The following table gathers calculated values of the lattice parameter c, density of states near the Fermi level and lattice parameter b for 6 crystals of space group P2/m. All of them come from revPBE calculations carried out in SIESTA 5.4.2.

```
crystal    c (Å)  DOS within 0.2 eV of the Fermi level (states/eV per atom)  b (Å)
NbVMo2    5.2634                                                      0.788   4.43
TaWMo2    5.3341                                                      0.415   4.52
NbWMo2    5.3378                                                      0.464   4.52
ScVMo2    5.4508                                                      1.075   4.38
Ni4HCl    6.8697                                                      1.170   2.88
Ti4Si3Ge  7.6394                                                      0.555   3.68
```

In this set, no crystal exceeds Ni4HCl in density of states near the Fermi level (1.170 states/eV per atom), and none falls below TaWMo2 (0.415 states/eV per atom). As a rule, crystals with a larger lattice parameter b tend to have a lower density of states near the Fermi level, though the tendency is not strict. Compare NbVMo2 with Ti4Si3Ge. Although NbVMo2 has the larger lattice parameter b (4.43 Å versus 3.68 Å), its density of states near the Fermi level of 0.788 states/eV per atom is higher than that of Ti4Si3Ge, which is 0.555 states/eV per atom.